**The degree of spin polarisation near the Fermi level and net spin moment per atom of crystals that contain lead**

Here we compare 7 crystals that contain lead by their degree of spin polarisation near the Fermi level and net spin moment per atom. The values are not measured but calculated, with TPSS in VASP 6.6.1. The calculations use structures that had previously been relaxed with PBEsol. Unlike the other columns, the mean atomic mass was not calculated but taken from the formula. It should be borne in mind that such calculations say nothing about whether each of these crystals can be prepared. Some are known only on paper.

```
crystal            degree of spin polarisation (%)  net moment per atom (μB)  mean atomic mass (u)
CoPb2N2 (I4/mmm)                              24.0                       0.5                   100
HfRuPb2O6 (C2/m)                              99.1                       0.2                    79
Fe3RuPb4 (R3)                                 28.5                       0.9                   137
MnHg2Pb2 (Fmmm)                               14.4                       0.6                   174
FePb2N2 (I4/mmm)                               4.2                       0.6                   100
VPb2BiO6 (P4/mmm)                             30.5                       0.1                    77
ZrRuPb2O6 (I4mm)                              98.2                       0.2                    70
```

There is a tendency for mean atomic mass and net spin moment per atom to go together: a higher mean atomic mass generally comes with a larger net spin moment per atom. An exception is MnHg2Pb2: its mean atomic mass is higher than that of Fe3RuPb4 (174 u against 137 u), yet its net spin moment per atom is smaller (0.6 μB against 0.9 μB). Among the crystals listed, 3 contain oxygen. Their net spin moment per atom averages 0.2 μB, compared with 0.7 μB for the others. Looking down the column for net spin moment per atom, we find the largest value for Fe3RuPb4 (0.9 μB) and the smallest for VPb2BiO6 (0.1 μB).